**Calculated bulk modulus and minimum direct gap of crystals that contain zinc**

The bulk modulus and minimum direct gap shown here for 11 crystals that contain zinc were not measured but calculated, with PBE as implemented in the unnamed plane-wave code.

```
crystal       structure  bulk modulus (GPa)  minimum direct gap (eV)
ZnBe3O4           I-42m              184.69                     4.31
Mg4Zn3O7           C2/m              155.77                     2.73
MgZnO2            P-6m2              130.93                     1.93
MgZnO2           Pmc2_1              121.30                     2.04
ZrZnF6            Fm-3m               78.83                     6.41
MgZn2S3            P3m1               63.70                     2.23
TiZnCS              R3m               62.26                     1.09
TiZnO3           Pna2_1               60.11                     2.84
ZnCd3Se3S           R3m               49.54                     0.70
Zn3Cd2Te3Se2        R3m               42.92                     0.19
K4ZnBiAs            R3m               12.70                     0.53
```

In most cases, a higher bulk modulus was accompanied by a larger minimum direct gap. An exception to this tendency was MgZnO2 (P-6m2): its bulk modulus was higher than that of TiZnO3 (130.93 GPa against 60.11 GPa), yet its minimum direct gap was smaller (1.93 eV against 2.84 eV). Averaged over the 5 crystals that contain oxygen, the bulk modulus was 130.56 GPa, compared with 51.66 GPa for the remaining crystals. The bulk modulus was highest for ZnBe3O4, at 184.69 GPa, and lowest for K4ZnBiAs, at 12.70 GPa.